Films with (110) faces that contain tellurium: minimum direct gap and ionisation energy

The following data cover 13 films with (110) faces that contain tellurium. Their minimum direct gap and ionisation energy were calculated with PBE, using GPAW.

| crystal | crystal structure | film | minimum direct gap (eV) | ionisation energy (eV) |
|---|---|---|---|---|
| CsKTe3(110) | Cmc2_1 | 6.9 Å | 1.1 | 4.3 |
| Na2Te(110) | antifluorite | 7.8 Å | 2.0 | 4.6 |
| HfReTe2S2(110) | Imm2 | 10.5 Å | 0.2 | 4.6 |
| Pb5TeS4(110) | C2/m | 8.2 Å | 1.1 | 4.6 |
| HfGeTe4(110) | Cmc2_1 | 7.7 Å | 0.5 | 4.8 |
| InCuTe2(110) | I-42d | 4.5 Å | 0.9 | 4.8 |
| Cd7Te2S5(110) | – | 15 Å, Te at the surface | 0.7 | 5.0 |
| AlCuTe2(110) | I-42d | 6.5 Å | 0.4 | 5.1 |
| CdTe(110) | zinc blende | 9.4 Å | 1.4 | 5.3 |
| Cd2TeS(110) | – | 9 Å, S at the surface | 0.9 | 5.5 |
| Hg3TeS2(110) | – | 7 Å, S at the surface | 0.4 | 5.6 |
| Si5Te2S8(110) | – | 10 Å, Te at the surface | 1.7 | 5.8 |
| LiGaTe2(110) | I-42d | 4.5 Å | 2.1 | 5.9 |

At 2.1 eV, the minimum direct gap of LiGaTe2(110) is the largest in the table. The minimum direct gap of HfReTe2S2(110), at 0.2 eV, is the smallest. In this table the minimum direct gap and the ionisation energy show no clear relation.